**Table of volume per atom, formation energy and density: crystals of four elements**

The volume per atom, formation energy and density of 11 crystals of four elements were computed in UPET 0.3.1 at the PET-OMAD-S+D3(BJ) level and are listed here.

```
crystal,volume per atom (Å³),formation energy (eV/atom),density (g/cm³)
YSc3InN5 (Cm),11.8,-1.693,5.8
YScInN3 (Imm2),12.4,-1.350,6.5
Zn3Bi2S2Cl8 (C2/m),22.4,-0.973,4.8
Al2GaInN4 (P-42m),11.6,-0.910,5.3
YAl2In2N5 (Cm),13.4,-0.902,5.5
WMoSe2S2 (P3m1),17.5,-0.838,7.9
ZnBeHgS3 (P3m1),18.6,-0.674,5.5
AlGa5As4P2 (R3),21.2,-0.309,4.8
BiSbTeSe2 (R3m),27.2,-0.238,7.5
AlInSbAs (Ima2),27.5,-0.093,5.1
AlGaIn2Sb4 (R3m),30.5,-0.002,5.5
```

Crystals with a higher formation energy mostly have a larger volume per atom as well. Compare WMoSe2S2 with Zn3Bi2S2Cl8: the formation energy is -0.838 eV/atom against -0.973 eV/atom, while the volume per atom is 17.5 Å³ against 22.4 Å³, so WMoSe2S2 has the smaller volume per atom despite the higher formation energy. The volume per atom ranges from 11.6 Å³ for Al2GaInN4 to 30.5 Å³ for AlGaIn2Sb4. For the rest of the table the mean volume per atom is 16.1 Å³, compared with 28.4 Å³ for the 3 crystals that contain antimony.